### Calculated volume per atom and density of crystals that contain antimony

The table lists the volume per atom and density of 12 crystals that contain antimony, as calculated with PET-OMat-S in UPET. The column of mean atomic masses is taken from the formulas and does not stem from the calculations.

\begin{tabular}{lrrr}
\hline
crystal & volume per atom (Å³) & mean atomic mass (u) & density (g/cm³) \\
\hline
MgSb (Pbca) & 29.02 & 73.0 & 4.2 \\
CoSbS (P2\_13) & 16.55 & 70.9 & 7.1 \\
ZnGaSbS (R3m) & 25.39 & 72.2 & 4.7 \\
Ga2BiSb (R3m) & 31.90 & 117.5 & 6.1 \\
Be3BiSb (Pmm2) & 19.95 & 71.6 & 6.0 \\
Ga4SbAs3 (I-42m) & 25.29 & 78.2 & 5.1 \\
Ga4Sb3As (R3m) & 28.46 & 89.9 & 5.2 \\
Ba2AgSb (Heusler) & 36.92 & 126.1 & 5.7 \\
GaInBSb3 (Cm) & 27.51 & 93.4 & 5.6 \\
GaBBi4Sb2 (P3m1) & 35.25 & 145.0 & 6.8 \\
Mn2CdNiSb2 (R3m) & 21.17 & 87.4 & 6.9 \\
AlGaIn2SbP3 (Pmm2) & 25.64 & 67.6 & 4.4 \\
\hline
\end{tabular}

Among the crystals listed, Ba2AgSb has the largest volume per atom, at 36.92 Å³, and CoSbS the smallest, at 16.55 Å³. The mean atomic mass is mostly higher where the volume per atom is larger. Against this trend, the mean atomic mass of AlGaIn2SbP3 (67.6 u) is lower than that of Mn2CdNiSb2 (87.4 u), even though the volume per atom of AlGaIn2SbP3 (25.64 Å³) is larger than that of Mn2CdNiSb2 (21.17 Å³). A further exception is given by MgSb and GaInBSb3. The volume per atom of MgSb (29.02 Å³) is larger than that of GaInBSb3 (27.51 Å³), yet the mean atomic mass of MgSb (73.0 u) is lower than that of GaInBSb3 (93.4 u).